### Table of mean nearest-neighbour distance, minimum direct gap and density for crystals that contain zirconium

Calculations with PBEsol, carried out in VASP 6.6.1, yielded the mean nearest-neighbour distance, minimum direct gap and density of the 10 crystals that contain zirconium shown in the table. Unlike the other columns, the mean atomic mass is derived directly from the formula rather than calculated.

| crystal | structure | mean atomic mass (u) | mean nearest-neighbour distance (Å) | minimum direct gap (eV) | density (g/cm³) |
|---|---|---|---|---|---|
| Zr3TiSe8 | Pmm2 | 79.4 | 2.5538 | 0.5 | 5.141 |
| ZrHf2TiS8 | I-42m | 62.7 | 2.4206 | 0.7 | 5.305 |
| ZrCu2PbS4 | Pm | 69.2 | 2.3638 | 0.5 | 5.933 |
| ZrSeO | P2_13 | 62.1 | 2.2885 | 2.5 | 6.341 |
| SrZrO3 | P4/mbm | 45.4 | 2.1901 | 3.4 | 5.464 |
| BaZr2PbO6 | I4mm | 62.3 | 2.1836 | 3.3 | 7.078 |
| LaLuZr2O7 | Imma | 55.3 | 2.1261 | 3.0 | 6.925 |
| Zr2HfTiO8 | C2/m | 44.7 | 2.0127 | 2.5 | 6.176 |
| Zr2HfGeO8 | P-4m2 | 46.8 | 2.0078 | 1.1 | 7.194 |
| ZrHf2SiO8 | Imm2 | 50.4 | 1.9107 | 2.6 | 7.424 |

As a rule, crystals whose mean nearest-neighbour distance is larger have a lower density. One departure is seen for BaZr2PbO6, whose mean nearest-neighbour distance of 2.1836 Å is larger than the 2.0127 Å of Zr2HfTiO8, while its density of 7.078 g/cm³ is higher than the 6.176 g/cm³ of Zr2HfTiO8. Nearly equal mean nearest-neighbour distance (2.1901 Å for SrZrO3, 2.1836 Å for BaZr2PbO6) does not imply similar density here, as the values of 5.464 g/cm³ and 7.078 g/cm³ show.